Calculated outward shift of the neighbours and defect formation energy of nitrogen vacancies

Listed below are 7 nitrogen vacancies. For each, the outward shift of the neighbours and defect formation energy were calculated with rev-vdW-DF2, using VASP.

| crystal | crystal structure | defect | mean outward shift of neighbours (Å) | defect formation energy (eV) |
|---|---|---|---|---|
| BSbN2 | P-3m1 | N vacancy (next to 3 B), cell of 31 atoms | 0.2 | 6.10 |
| ScB7N8 | Cm | N vacancy (site 5 of 8), cell of 47 atoms | 0.0 | 5.49 |
| Al2GaBN4 | Pm | N vacancy (next to 4 Al), cell of 31 atoms | 0.0 | 5.54 |
| AgNO2 | Imm2 | N vacancy, cell of 31 atoms | -0.6 | 1.25 |
| BN | P-6m2 | N vacancy (site 2 of 2), −3% biaxial strain in the (0001) plane, cell of 35 atoms | -0.2 | 4.34 |
| ReNCl4 | I4 | N vacancy, cell of 23 atoms | 0.5 | 0.12 |
| AlB3N4 | Pm | N vacancy (site 3 of 4), cell of 31 atoms | 0.1 | 4.56 |

The defect formation energy ranges from 0.12 eV for the N vacancy in ReNCl4 to 6.10 eV for the N vacancy in BSbN2. No clear link between the outward shift of the neighbours and the defect formation energy appears in these data.

The defects carry no charge. Atoms are exchanged with the pure elements in the energy calculation.